### Computed mean nearest-neighbour distance and surface energy of films with (010) faces that contain antimony

Here 12 films with (010) faces that contain antimony appear with their mean nearest-neighbour distance and surface energy, each computed with PBEsol using VASP 6.6.1.

```
crystal           crystal structure    film  mean nearest-neighbour distance (Å)  surface energy (J/m²)
AlIn2Sb3(010)                  Imm2  20.3 Å                                2.723                   0.45
FeSb2(010)                     Pnnm  16.1 Å                                2.525                   1.23
AlGa2SbAs2(010)                Imm2   6.2 Å                                2.491                   0.68
AlGaInSb3(010)                   Cm   6.6 Å                                2.681                   0.52
GaIn2Sb2As(010)                Imm2   5.7 Å                                2.797                   0.35
Al3GaSb3P(010)                   Cm  10.6 Å                                2.502                   0.61
Bi3SbTe4Se2(010)                 Cm   4.3 Å                                2.727                   0.31
Sb4Te3Se3(010)                 C2/m   8.3 Å                                2.678                   0.36
OsSbSe(010)                  P2_1/c   9.5 Å                                2.469                   1.31
Ga3SbAs2(010)                  Imm2  18.6 Å                                2.482                   0.69
Al4SbAs2P(010)                   Cm   6.1 Å                                2.429                   0.79
Ga4InSb4P(010)                   Cm   6.4 Å                                2.550                   0.56
```

Of all entries, GaIn2Sb2As(010) reaches the largest mean nearest-neighbour distance (2.797 Å), while Al4SbAs2P(010) stays at the smallest (2.429 Å). In most pairs of crystals, the one with the larger mean nearest-neighbour distance has the lower surface energy. FeSb2(010) and AlGa2SbAs2(010) go against this tendency: FeSb2(010) has the larger mean nearest-neighbour distance (2.525 Å against 2.491 Å), yet its surface energy is higher (1.23 J/m² against 0.68 J/m²).